Crystals of space group P4/mbm that contain tin: formation energy and lattice parameter a

For 7 crystals of space group P4/mbm that contain tin, the formation energy and lattice parameter a were calculated at the MACE-MPA-0 level using MACE 0.3.16. The results are collected in the following table.

| crystal | formation energy (eV/atom) | a (Å) |
|---|---|---|
| Sr2HfSnO6 | -2.97 | 5.77 |
| Sr2ZrSnO6 | -2.89 | 5.80 |
| Sr2TiSnO6 | -2.83 | 5.65 |
| SrSnO3 | -2.37 | 5.74 |
| Sr2RuSnO6 | -2.13 | 5.62 |
| SnPbO3 | -1.53 | 5.77 |
| Hf2Ni2Sn | -0.56 | 7.08 |

The largest lattice parameter a in the table belongs to Hf2Ni2Sn, with 7.08 Å. The smallest belongs to Sr2RuSnO6, with 5.62 Å. The lattice parameter a and the formation energy show no clear relation in this table.